This section turns to 10 germanium-doped crystals that contain oxygen, whose gap between filled and empty levels and change in volume per atom were computed with PBEsol as implemented in VASP 6.6.1 and are listed in the table that follows.

| crystal | crystal structure | defect | gap between filled and empty levels (eV) | change in volume (%) |
|---|---|---|---|---|
| ZnSnO3 | R3c | Ge-doped, cell of 40 atoms | 1.204 | -1.85 |
| HfSiSn2O8 | Cmm2 | Ge-doped, cell of 48 atoms | 1.991 | -1.44 |
| ZnAl2SnO6 | P-3m1 | Ge-doped, cell of 40 atoms | 0.000 | -0.89 |
| LaAlO3 | R-3c | Ge-doped, cell of 40 atoms | 0.000 | 0.32 |
| GaInO3 | R32 | Ge-doped, cell of 40 atoms | 0.000 | 0.92 |
| ScGa2InO6 | P-3m1 | Ge-doped, cell of 30 atoms | 0.000 | 1.01 |
| ScNbSi2O8 | I-4m2 | Ge-doped, cell of 36 atoms | 2.955 | 1.35 |
| MoPO5 | P4/n | Ge-doped, cell of 28 atoms | 0.000 | 1.59 |
| ScBO3 | R-3c | Ge-doped, cell of 40 atoms | 0.417 | 2.00 |
| ScAlO3 | R3c | Ge-doped, cell of 40 atoms | 0.162 | 2.48 |

For the crystals considered here, knowing the gap between filled and empty levels says little about the change in volume per atom, as no consistent relation between them can be seen.